## Crystals of space group C222 that contain tin and their computed lattice parameter b and density

For 7 crystals of space group C222 that contain tin I ran LDA calculations in the unnamed plane-wave code. The table shows the resulting lattice parameter b and density. The mean atomic mass column comes straight from the chemical formula, not from the calculations.

| crystal | b (Å) | mean atomic mass (u) | density (g/cm³) |
|---|---|---|---|
| W2MoSn6 | 8.904 | 131 | 11.6 |
| WMo2Sn6 | 8.903 | 121 | 10.7 |
| CoAuSn8 | 11.227 | 121 | 8.9 |
| AuPdSn8 | 11.426 | 125 | 8.8 |
| NiAuSn8 | 11.338 | 121 | 8.8 |
| AgAuSn8 | 11.644 | 125 | 8.6 |
| CuAuSn8 | 11.546 | 121 | 8.6 |

I see a tendency for a larger lattice parameter b to come with a lower density, with a few entries that don't follow it. I'd point to W2MoSn6 and WMo2Sn6 as one exception. The lattice parameter b is 8.904 Å for W2MoSn6 and 8.903 Å for WMo2Sn6, while the density is 11.6 g/cm³ for W2MoSn6 and 10.7 g/cm³ for WMo2Sn6, so the density of W2MoSn6 is higher despite its larger lattice parameter b. The lattice parameter b ranges from 8.903 Å for WMo2Sn6 up to 11.644 Å for AgAuSn8.